**Calculated maximum atomic spin moment and gap between filled and empty levels for point defects in crystals that contain nitrogen**

What follows is a table of 15 point defects in crystals that contain nitrogen. For each, the maximum atomic spin moment and gap between filled and empty levels come from calculations with HSEsol, carried out in VASP 6.6.1. These calculations start from structures that had already been relaxed, using r2SCAN rather than the method applied here.

```
crystal	crystal structure	defect	max. spin moment of an atom (μB)	gap between filled and empty levels (eV)
HfGe5N8	I-4	Al-doped, cell of 28 atoms	0.07	0.00
Si2SnN4	P2_1/m	B-doped, cell of 28 atoms	0.32	0.00
Si3Sn3N8	Pm	Al-doped, cell of 28 atoms	0.24	0.00
Si3N4	Fd-3m	Al-doped, cell of 28 atoms	0.16	0.00
Cu3N	ReO3 type	11.1% Si	0.16	0.22
MgSiN2	I-42d	Sb-doped, cell of 40 atoms	0.28	0.45
Hf3N4	I-43d	N interstitial, cell of 29 atoms	0.29	0.50
BN	zinc blende	N interstitial, cell of 55 atoms	0.52	0.58
Si5SnN8	Pm	4.17% O	0.28	1.10
Si3Ge2SnN8	C2	Ga-doped, cell of 28 atoms	0.50	1.13
Li3BN2	P4_2/mnm	Si-doped, cell of 24 atoms	0.15	1.21
GaAl3N4	Pm	C-doped, cell of 32 atoms	0.33	1.22
Al2Ga3N5	R3m	Al vacancy (site 2 of 2), cell of 39 atoms	0.56	1.24
SiGe5N8	Pm	Ge vacancy (site 3 of 5), cell of 27 atoms	0.62	1.34
Ge3N4	I-43d	C-doped, cell of 28 atoms	0.41	2.32
```

Of all the crystals in the table, the Ge vacancy in SiGe5N8 has the largest maximum atomic spin moment, at 0.62 μB, and Al-doped HfGe5N8 has the smallest, at 0.07 μB. The gap between filled and empty levels and the maximum atomic spin moment are broadly linked, in that crystals with a larger gap between filled and empty levels mostly show a larger maximum atomic spin moment. Compare Si-doped Li3BN2 and B-doped Si2SnN4: the gap between filled and empty levels is larger for Si-doped Li3BN2 (1.21 eV, against 0.00 eV), while the maximum atomic spin moment is smaller (0.15 μB, against 0.32 μB). C-doped GaAl3N4 and the Al vacancy in Al2Ga3N5 are a near match in gap between filled and empty levels (1.22 eV and 1.24 eV) but not in maximum atomic spin moment, which is 0.33 μB for C-doped GaAl3N4 and 0.56 μB for the Al vacancy in Al2Ga3N5.